Computed electron affinity and ionisation energy of films that contain lithium

This memo reports electron affinity and ionisation energy for 18 films that contain lithium. All values come from PBE calculations in CP2K. A prior PBEsol relaxation fixes the structures used here.

```
crystal           crystal structure                     film  electron affinity (eV)  ionisation energy (eV)
KLi3Mg4N4(101)                    –   12 Å, K at the surface                    1.36                     1.4
BaLi4N2(110)               I4_1/amd                    6.8 Å                    1.76                     1.8
Li2ZrN2(10-11)                P-3m1                    5.0 Å                    1.07                     2.8
Li3Mg4AgN4(101)                   –  12 Å, Ag at the surface                    2.96                     3.1
NaLiH4N2(010)                  Fdd2                    8.4 Å                    1.54                     3.9
LiNbS2(11-20)              P6_3/mmc                    8.3 Å                    3.98                     4.1
KNaLi2Te2(110)                 Pmma                    9.3 Å                    2.28                     4.3
LiTa2AgTe6(010)                C2/m                    5.5 Å                    4.34                     4.5
LiCrPBr(11-20)                 P3m1                    5.3 Å                    4.39                     4.8
LiGaO2(11-20)                  R-3m                    4.4 Å                    3.46                     5.5
Li2HfO3(010)                   C2/c                   13.4 Å                    2.30                     5.5
LiAlO2(001)                P4_12_12                    7.8 Å                    2.60                     6.4
Li4BrCl3(010)                  C2/m                    9.1 Å                    1.78                     6.5
Li2NbBiO6(11-20)                R-3                    5.2 Å                    5.53                     6.9
CaLi2GeO4(100)                I-42m                   12.8 Å                    3.40                     7.0
LiNbO3(11-20)                   R-3                   10.4 Å                    3.28                     7.0
LiBr(10-10)                wurtzite                   14.3 Å                    2.18                     7.1
LiF(110)                  rock salt                   15.6 Å                    0.98                     7.3
```

At 5.53 eV, the electron affinity of Li2NbBiO6(11-20) is the largest in the set. LiF(110) has the smallest, 0.98 eV. These results do not tie the ionisation energy to the electron affinity in any consistent way.